Comparing crystals of four elements by net spin moment per atom, density, mean nearest-neighbour distance and formation energy

None of the numbers below were measured. The net spin moment per atom, density, mean nearest-neighbour distance and formation energy of these 9 crystals of four elements were calculated with PBEsol in VASP.

```
crystal      structure  net moment per atom (μB)  density (g/cm³)  mean nearest-neighbour distance (Å)  formation energy (eV/atom)
LaCeSb2Te2        P4mm                      0.10             7.41                                 3.15                     -1.2163
Ti2VWO8           Pmmm                      0.12             6.08                                 1.94                     -2.6593
CoAg5Pd3Sn3       P3m1                      0.15            10.52                                 2.70                     -0.1154
Sr2MnAlO6       P4/mmm                      0.23             5.44                                 2.02                     -2.5838
HfCrNO             R3m                      0.25            10.60                                 2.08                     -1.6430
K2NaCoF6         F-43m                      0.40             2.78                                 2.19                     -2.3117
VMnSb2Br2           Pm                      0.69             5.95                                 2.51                     -0.2242
Ti2MnNi3O8        R-3m                      0.76             5.22                                 1.91                     -1.8181
Fe2Ni2PdPt3       Pmm2                      1.14            14.58                                 2.59                     -0.1418
```

LaCeSb2Te2 has the largest mean nearest-neighbour distance in the table, at 3.15 Å, and Ti2MnNi3O8 the smallest, at 1.91 Å. The formation energy generally follows the mean nearest-neighbour distance. Crystals with a larger mean nearest-neighbour distance mostly show a higher formation energy, even if not all of them do.

LaCeSb2Te2 and Fe2Ni2PdPt3 go against this trend. LaCeSb2Te2 has the larger mean nearest-neighbour distance (3.15 Å against 2.59 Å), yet its formation energy is lower, at -1.2163 eV/atom against -0.1418 eV/atom. The same thing happens with Sr2MnAlO6 and Ti2MnNi3O8. With 2.02 Å, Sr2MnAlO6 has the larger mean nearest-neighbour distance of the two (Ti2MnNi3O8 has 1.91 Å), and still its formation energy is lower, at -2.5838 eV/atom against -1.8181 eV/atom for Ti2MnNi3O8.